## Calculated volumes per atom of crystals that contain indium

ABINIT 10.8.3 calculations with PBE+D3(BJ) supplied the volumes per atom of the 13 crystals that contain indium tabulated below. The mean atomic mass is not a calculated result. It follows from the chemical formula.

| crystal | structure | volume per atom (Å³) | mean atomic mass (u) |
|---|---|---|---|
| In2AsP | P-4m2 | 27.087 | 84 |
| AlInS3 | Cm | 20.719 | 48 |
| In3SbAs2 | P3m1 | 30.663 | 103 |
| In2PN | P-4m2 | 20.321 | 69 |
| InSe | P6_3/mmc | 29.483 | 97 |
| In2PN | P-6m2 | 21.131 | 69 |
| InSe | C2/m | 25.908 | 97 |
| In2SbP | P-4m2 | 30.142 | 96 |
| InAs | zinc blende | 28.631 | 95 |
| InS | R3m | 26.280 | 73 |
| InS | C2/m | 22.997 | 73 |
| InTe | C2/m | 30.453 | 121 |
| In2SeS | R3m | 27.673 | 85 |

The volume per atom ranges from 20.321 Å³ for In2PN (P-4m2) to 30.663 Å³ for In3SbAs2. In most cases, a crystal whose mean atomic mass is higher also has a larger volume per atom.

InSe (C2/m) runs against this tendency: its mean atomic mass of 97 u is higher than that of In2SeS (85 u), yet its volume per atom, 25.908 Å³, is smaller than the 27.673 Å³ of In2SeS. Replacing one element by the next in its group raises the volume per atom at each step: InS (C2/m) 22.997 Å³, InSe (C2/m) 25.908 Å³, InTe 30.453 Å³.